**Table of density of states near the Fermi level, formation energy and mean nearest-neighbour distance for crystals of space group R-3m**

Calculated values only: density of states near the Fermi level, formation energy and mean nearest-neighbour distance of 14 crystals of space group R-3m, obtained with Quantum ESPRESSO at the PBE level.

| crystal | DOS within 0.2 eV of the Fermi level (states/eV per atom) | formation energy (eV/atom) | mean nearest-neighbour distance (Å) |
|---|---|---|---|
| TiSiN2 | 0.148 | −0.9372 | 1.990 |
| Ti4C3N | 0.207 | −1.1308 | 2.139 |
| BaAu4As2 | 0.240 | −0.3199 | 2.760 |
| Ag2Au5 | 0.287 | −0.0308 | 2.919 |
| Hf3N2 | 0.310 | −1.4444 | 2.276 |
| Ta2Nb3C5 | 0.371 | −0.6350 | 2.233 |
| In2PCl | 0.376 | −0.3332 | 2.867 |
| Zr2Nb3N5 | 0.442 | −1.3057 | 2.234 |
| Au4C3 | 0.472 | 1.6027 | 2.118 |
| Cu3Pd2 | 0.539 | −0.0300 | 2.580 |
| Fe3SnPb | 0.613 | 0.1543 | 2.625 |
| AlInBi2 | 0.615 | 0.1170 | 3.020 |
| CoCu3 | 0.677 | 0.0805 | 2.529 |
| TiIn | 1.141 | −0.0041 | 3.010 |

Sorting by formation energy puts the crystals roughly, but not strictly, in order of rising density of states near the Fermi level. Not every pair fits. BaAu4As2 has −0.3199 eV/atom for the formation energy and Zr2Nb3N5 has −1.3057 eV/atom, but the density of states near the Fermi level of BaAu4As2 (0.240 states/eV per atom) is lower than that of Zr2Nb3N5 (0.442 states/eV per atom).

Compare Au4C3 with TiIn as well. The formation energy of Au4C3 is higher (1.6027 eV/atom vs −0.0041 eV/atom), while the density of states near the Fermi level of Au4C3 is lower (0.472 states/eV per atom vs 1.141 states/eV per atom). The density of states near the Fermi level ranges from 0.148 states/eV per atom for TiSiN2 to 1.141 states/eV per atom for TiIn.